Table of band gap and lattice parameter b, calculated with PBE in ABINIT, covering 8 crystals of space group Cmmm that contain silicon. Band gaps from PBE are usually smaller than measured ones.

| crystal | band gap (eV) | b (Å) |
|---|---|---|
| TiSi | 0.0 | 4.21 |
| ZrTiSi2 | 0.0 | 4.55 |
| TiNbSi2 | 0.0 | 4.55 |
| TiTaSi2 | 0.0 | 4.56 |
| SnSiO4 | 1.8 | 6.49 |
| SiGeSn2O8 | 1.1 | 6.57 |
| HfSiO4 | 1.9 | 6.57 |
| ZrSiO4 | 1.4 | 6.61 |

The band gap broadly follows the lattice parameter b: a larger lattice parameter b usually comes with a larger band gap. Against the trend, SiGeSn2O8 has a band gap of 1.1 eV, smaller than the 1.8 eV of SnSiO4, even though its lattice parameter b of 6.57 Å is larger than the 6.49 Å of SnSiO4. Mean band gap: 0.0 eV for the 4 crystals that contain titanium, 1.6 eV for the rest.